The table lists the maximum gap near the Fermi level and distance to the site's neighbours of 7 bismuth-doped crystals. All values were calculated with PBE in the unnamed plane-wave code.

```
crystal    crystal structure                                                               defect  max. gap near the Fermi level (eV)  mean distance to neighbours (Å)
CdSnF6                   R-3   Bi-doped, +3% biaxial strain in the (0001) plane, cell of 32 atoms                               2.519                           2.1559
Zr2HfTiO8                 Pm                                           Bi-doped, cell of 48 atoms                               1.900                           2.3328
HfSn3S8                 R-3m                                           Bi-doped, cell of 48 atoms                               0.315                           2.6140
Si3Ge5                  P3m1                                           Bi-doped, cell of 72 atoms                               0.238                           2.6979
TeSe5                     P1                                           Bi-doped, cell of 30 atoms                               0.478                           2.7563
CsCaCl3                 Cmmm  Bi-doped, −1.5% biaxial strain in the (110) plane, cell of 30 atoms                               2.790                           2.8847
Sb2Te3                     –                                    Bi-doped, sheet, cell of 35 atoms                               0.623                           3.0277
```

In this table, the maximum gap near the Fermi level and the distance to the site's neighbours show no clear relation. The largest distance to the site's neighbours belongs to Bi-doped Sb2Te3. The smallest distance to the site's neighbours belongs to Bi-doped CdSnF6.